**The shear modulus, maximum zone-centre phonon frequency without LO shift, elastic constant C11 and formation energy of crystals of space group P3m1 that contain sulfur**

For 9 crystals of space group P3m1 that contain sulfur, the shear modulus, maximum zone-centre phonon frequency without LO shift, elastic constant C11 and formation energy were calculated with PET-OMat-S in UPET 0.3.1, and the results are collected in the following table.

<table>
<tr><th>crystal</th><th>shear modulus (GPa)</th><th>max. phonon at Γ, no LO shift (cm⁻¹)</th><th>C11 (GPa)</th><th>formation energy (eV/atom)</th></tr>
<tr><td>BeHgS2</td><td>28.93</td><td>580.0</td><td>84.78</td><td>-0.444</td></tr>
<tr><td>Zn2BeSeS2</td><td>34.75</td><td>569.3</td><td>116.53</td><td>-0.774</td></tr>
<tr><td>MgHg5S6</td><td>16.40</td><td>332.6</td><td>71.54</td><td>-0.335</td></tr>
<tr><td>Zn5CdSeS5</td><td>28.86</td><td>328.6</td><td>101.34</td><td>-0.753</td></tr>
<tr><td>Cu6TeS5</td><td>12.10</td><td>323.2</td><td>84.67</td><td>-0.152</td></tr>
<tr><td>Mg2Zn4Te3S3</td><td>19.83</td><td>319.1</td><td>83.10</td><td>-0.787</td></tr>
<tr><td>Zn6Te2Se3S</td><td>24.98</td><td>297.5</td><td>89.93</td><td>-0.613</td></tr>
<tr><td>ZnCd5Se3S3</td><td>16.57</td><td>296.5</td><td>69.82</td><td>-0.630</td></tr>
<tr><td>ZnCuSeS</td><td>21.54</td><td>283.6</td><td>92.20</td><td>-0.442</td></tr>
</table>

At one end of the range lies Zn2BeSeS2, with an elastic constant C11 of 116.53 GPa, and at the other end lies ZnCd5Se3S3, with an elastic constant C11 of 69.82 GPa. In general, a higher shear modulus is accompanied by a higher elastic constant C11, although the relation is not strict.

Comparison of BeHgS2 with ZnCuSeS shows a departure from this pattern. The shear modulus of BeHgS2 is higher (28.93 GPa compared with 21.54 GPa), whereas its elastic constant C11 is lower (84.78 GPa compared with 92.20 GPa). A mean elastic constant C11 of 93.96 GPa is obtained for the 5 crystals that contain selenium, as compared with 81.02 GPa for the others.